This memo covers 10 films that contain platinum. For each one the table gives mean nearest-neighbour distance and density of states near the Fermi level, as calculated with LDA in GPAW.

| crystal | crystal structure | film | mean nearest-neighbour distance (Å) | DOS within 0.2 eV of the Fermi level (states/eV per atom) |
|---|---|---|---|---|
| PtIrMo2(001) | – | 10 Å, Ir at the surface | 2.6413 | 0.8 |
| Pt3Se4S2(010) | Cm | 7.4 Å | 2.3592 | 0.5 |
| MnPt3(111) | Cu3Au type | 8.9 Å | 2.6694 | 1.1 |
| LuPtBi(110) | half-Heusler | 11.5 Å | 2.7597 | 0.2 |
| PtTe2(11-20) | CdI2 type | 6.1 Å | 2.5901 | 0.4 |
| NiPtGe2(010) | Pmc2_1 | 5.9 Å | 2.3672 | 0.6 |
| Pt2SiGe(100) | Pmn2_1 | 3.6 Å | 2.4158 | 0.5 |
| Al4CuPt(100) | I422 | 12.1 Å | 2.4887 | 0.4 |
| PtGe(001) | Pnma | 12.1 Å | 2.4627 | 0.4 |
| CaHfPt2(010) | Amm2 | 6.8 Å | 2.6613 | 0.7 |

The largest mean nearest-neighbour distance in the table belongs to LuPtBi(110), at 2.7597 Å, and the smallest to Pt3Se4S2(010), at 2.3592 Å. There is no obvious pattern connecting mean nearest-neighbour distance with density of states near the Fermi level in the table. Close mean nearest-neighbour distance values do not guarantee close density of states near the Fermi level values. MnPt3(111) and CaHfPt2(010) sit at 2.6694 Å and 2.6613 Å for mean nearest-neighbour distance, but at 1.1 states/eV per atom and 0.7 states/eV per atom for density of states near the Fermi level.